Computed band gap and ionisation energy for sheets that contain tungsten

The table covers 9 sheets that contain tungsten. Each row gives the band gap and ionisation energy as calculated with HSE06@PBE in GPAW 26.7.0. All geometries come from an earlier relaxation with rev-vdW-DF2.

| crystal | form | band gap (eV) | ionisation energy (eV) |
|---|---|---|---|
| WMoTe3Se | 2 layers | 1.4 | 4.7 |
| WMoTe4 | 3 layers | 1.3 | 4.8 |
| WMoSe4 | single layer | 2.0 | 5.3 |
| WSe2 | 5 layers | 1.5 | 5.0 |
| WCl2O2 | 2 layers | 3.3 | 9.0 |
| WS2 | 3 layers | 1.7 | 5.4 |
| WTeSe | single layer | 1.9 | 4.9 |
| WTe2 | turned 180°, Te over W | 1.3 | 4.6 |
| WMoBr4O4 | single layer | 2.2 | 7.6 |

There is a tendency for the ionisation energy to be higher where the band gap is larger. Compare WMoTe3Se with WMoTe4: at 1.4 eV against 1.3 eV, the band gap of WMoTe3Se is larger, while its ionisation energy of 4.7 eV is lower than the 4.8 eV of WMoTe4. The 4 crystals that contain tellurium have a mean band gap of 1.5 eV, against 2.1 eV for the rest.